The mean nearest-neighbour distance, maximum zone-centre phonon frequency without LO shift, shear modulus and formation energy of crystals of space group Pm

For 15 crystals of space group Pm, the mean nearest-neighbour distance, maximum zone-centre phonon frequency without LO shift, shear modulus and formation energy were calculated with PET-MAD-S 1.6, using UPET 0.3.1. The table collects the results.

```
crystal       mean nearest-neighbour distance (Å)  max. phonon at Γ, no LO shift (cm⁻¹)  shear modulus (GPa)  formation energy (eV/atom)
Si7SnC8                                     1.896                                922.88                160.0                       -0.13
AlGa2AsN4                                   1.899                                877.17                 77.9                       -0.43
MgPt3N3F3                                   1.905                                837.15                 35.4                       -0.56
Al2InSbN4                                   1.953                                750.92                 35.8                       -0.56
Zn3CdSeS3                                   2.372                                327.79                 26.3                       -0.93
Al4Ga4SbP7                                  2.377                                449.09                 44.6                       -0.56
TiPt3Si3Ge                                  2.473                                379.92                 56.8                       -0.56
Hf2Ti2Si3Ge                                 2.544                                428.04                 87.3                       -0.77
Zr3TiPt4Si4                                 2.545                                388.21                 83.8                       -1.19
Y2GaBSb4                                    2.566                                526.12                 34.1                       -0.42
Ga3Au2Ir2Sn3                                2.574                                282.22                 28.7                       -0.18
Ga2In2Sb3As                                 2.606                                221.57                 25.1                       -0.26
NaZrAl4                                     2.819                                340.32                 23.6                       -0.03
In2CuAg5                                    2.857                                166.75                 27.2                       -0.01
LiAg5Pb2                                    2.927                                274.51                 16.4                       -0.02
```

There is a tendency for the shear modulus to be higher in crystals whose maximum zone-centre phonon frequency without LO shift is higher. MgPt3N3F3 and Zr3TiPt4Si4 go against the tendency. With 837.15 cm⁻¹ against 388.21 cm⁻¹, the maximum zone-centre phonon frequency without LO shift of MgPt3N3F3 is higher, while its shear modulus, 35.4 GPa, is lower than that of Zr3TiPt4Si4, 83.8 GPa. For the shear modulus, the mean is 97.0 GPa over the 4 crystals that contain silicon and 34.1 GPa over all others.